Debye temperature and mean nearest-neighbour distance of crystals that contain strontium

We ran PW91 calculations in SIESTA 5.4.2 for 6 crystals that contain strontium. The table shows the resulting Debye temperature and mean nearest-neighbour distance.

\begin{tabular}{lrr}
\hline
crystal & elastic Debye temperature (K) & mean nearest-neighbour distance (Å) \\
\hline
SrCl2 (fluorite) & 233.33 & 3.05 \\
SrTi2PbO6 (Fm-3m) & 580.73 & 2.14 \\
Sr2NbSnO6 (P4/mmm) & 491.06 & 2.21 \\
SrI2 (fluorite) & 126.32 & 3.49 \\
SrBr2 (fluorite) & 162.58 & 3.23 \\
SrGa2 (P6/mmm) & 281.94 & 2.85 \\
\hline
\end{tabular}

Ranking by Debye temperature gives the list by mean nearest-neighbour distance turned upside down, with no exceptions. In the series SrCl2 233.33 K, SrBr2 162.58 K, SrI2 126.32 K, each heavier element gives a smaller value of Debye temperature. SrTi2PbO6 has the highest Debye temperature here (580.73 K). SrI2 has the lowest (126.32 K).